This table brings together 9 crystals that contain tellurium and their formation energy, band gap and transverse speed of sound. The numbers come from LDA calculations run in Quantum ESPRESSO.

```
crystal,structure,formation energy (eV/atom),band gap (eV),transverse speed of sound (km/s)
Sr4TeS3,Pm-3m,-2.11,1.847,2.76
Zn4TeSe2S,Amm2,-0.61,0.540,2.36
Sn3TeSe2,P-3m1,-0.38,0.000,2.19
ZnTe,wurtzite,-0.37,1.317,2.07
TeSe5,C2,0.00,0.164,2.02
Na2Te,antifluorite,-0.92,2.055,1.96
AlInAg2Te4,I-4,-0.23,0.540,1.70
ZnCd2HgTe4,P-4m2,-0.28,0.248,1.60
ZnHg2Te3,I-4m2,-0.18,0.000,1.51
```

As a rule of thumb, the transverse speed of sound tends to be lower where the formation energy is higher. There are exceptions. TeSe5 goes against this: its formation energy is higher than that of ZnCd2HgTe4 (0.00 eV/atom against −0.28 eV/atom), yet its transverse speed of sound is higher (2.02 km/s against 1.60 km/s). No crystal here goes above the transverse speed of sound of Sr4TeS3, which is 2.76 km/s, or below that of ZnHg2Te3, which is 1.51 km/s. Calculations of this kind do not tell us whether all of these crystals can actually be made. Some of them exist only on paper.